Here we turn to 11 crystals that contain scandium, whose band gap and mean nearest-neighbour distance were calculated with r2SCAN. All calculations were made in VASP, and the table below sets out the results.

| crystal | band gap (eV) | mean nearest-neighbour distance (Å) |
|---|---|---|
| LaScAl4 (Pmma) | 0.000 | 2.8707 |
| ThSc3As4 (Pm-3m) | 0.000 | 2.8424 |
| Sc2AsP (P4/mmm) | 0.000 | 2.7023 |
| YScV2Si4S4 (I4mm) | 0.000 | 2.5528 |
| ScCo6Ge6 (P6/mmm) | 0.000 | 2.4292 |
| Y2ScInN4 (R3m) | 1.234 | 2.3525 |
| YScIn2N4 (C2/m) | 2.340 | 2.3065 |
| LaScO3 (C2/m) | 3.425 | 2.1111 |
| ScAsO4 (I4_1/amd) | 4.540 | 1.7689 |
| ScPO4 (Cmmm) | 1.766 | 1.7597 |
| SrSc2B2O7 (R32) | 4.919 | 1.6053 |

A larger band gap mostly goes together with a smaller mean nearest-neighbour distance in this table, although some crystals depart from this. Exceptions exist, and LaScO3 and ScPO4 provide one. Although LaScO3 has the larger band gap of the two, 3.425 eV against 1.766 eV, its mean nearest-neighbour distance of 2.1111 Å is larger than that of ScPO4, 1.7597 Å. Of all the crystals in the table, LaScAl4 has the largest mean nearest-neighbour distance, 2.8707 Å, and SrSc2B2O7 the smallest, 1.6053 Å.